## Density of states near the Fermi level and work function of films that contain aluminium

The table lists the density of states near the Fermi level and work function of 16 films that contain aluminium. All values were calculated with PBE in CP2K.

```json
[
  {"crystal": "AlGaCoRu(110)", "crystal structure": "P4mm", "film": "4.2 Å", "DOS within 0.2 eV of the Fermi level (states/eV per atom)": 1.5, "work function (eV)": 4.78},
  {"crystal": "Sc2Al(11-20)", "crystal structure": "P6_3/mmc", "film": "12.2 Å", "DOS within 0.2 eV of the Fermi level (states/eV per atom)": 1.2, "work function (eV)": 3.71},
  {"crystal": "TiAl(110)", "crystal structure": "–", "film": "10 Å, Al at the surface", "DOS within 0.2 eV of the Fermi level (states/eV per atom)": 0.9, "work function (eV)": 4.14},
  {"crystal": "Ti5Al3Ge2(110)", "crystal structure": "–", "film": "10 Å, Ge at the surface", "DOS within 0.2 eV of the Fermi level (states/eV per atom)": 0.8, "work function (eV)": 3.72},
  {"crystal": "VAl(110)", "crystal structure": "P4/mmm", "film": "15.1 Å", "DOS within 0.2 eV of the Fermi level (states/eV per atom)": 0.7, "work function (eV)": 4.39},
  {"crystal": "ZrAl3(100)", "crystal structure": "I4/mmm", "film": "6.0 Å", "DOS within 0.2 eV of the Fermi level (states/eV per atom)": 0.7, "work function (eV)": 4.49},
  {"crystal": "VAl3(100)", "crystal structure": "I4/mmm", "film": "9.4 Å", "DOS within 0.2 eV of the Fermi level (states/eV per atom)": 0.6, "work function (eV)": 4.58},
  {"crystal": "Al2CuRu(110)", "crystal structure": "P4/mmm", "film": "4.3 Å", "DOS within 0.2 eV of the Fermi level (states/eV per atom)": 0.6, "work function (eV)": 4.70},
  {"crystal": "TiAl4Cu(100)", "crystal structure": "P4/nmm", "film": "8.0 Å", "DOS within 0.2 eV of the Fermi level (states/eV per atom)": 0.5, "work function (eV)": 3.74},
  {"crystal": "TiAl2(010)", "crystal structure": "–", "film": "12 Å, Al at the surface", "DOS within 0.2 eV of the Fermi level (states/eV per atom)": 0.5, "work function (eV)": 4.38},
  {"crystal": "Al5GaCo(001)", "crystal structure": "–", "film": "13 Å, Ga at the surface", "DOS within 0.2 eV of the Fermi level (states/eV per atom)": 0.5, "work function (eV)": 4.13},
  {"crystal": "Al3NiRhIr(110)", "crystal structure": "P4mm", "film": "8.4 Å", "DOS within 0.2 eV of the Fermi level (states/eV per atom)": 0.4, "work function (eV)": 4.90},
  {"crystal": "Li9Al4(110)", "crystal structure": "P-1", "film": "4.3 Å", "DOS within 0.2 eV of the Fermi level (states/eV per atom)": 0.4, "work function (eV)": 3.05},
  {"crystal": "Ba2Ca3Al5Si5(11-20)", "crystal structure": "–", "film": "10 Å, Ba at the surface", "DOS within 0.2 eV of the Fermi level (states/eV per atom)": 0.4, "work function (eV)": 3.15},
  {"crystal": "AlPt(001)", "crystal structure": "–", "film": "10 Å, Al at the surface", "DOS within 0.2 eV of the Fermi level (states/eV per atom)": 0.3, "work function (eV)": 4.60},
  {"crystal": "Al3GaPt4(001)", "crystal structure": "–", "film": "10 Å, Ga at the surface", "DOS within 0.2 eV of the Fermi level (states/eV per atom)": 0.3, "work function (eV)": 4.60}
]
```

The range of the work function runs from 3.05 eV for Li9Al4(110) to 4.90 eV for Al3NiRhIr(110). There is no clear tendency linking the density of states near the Fermi level to the work function here.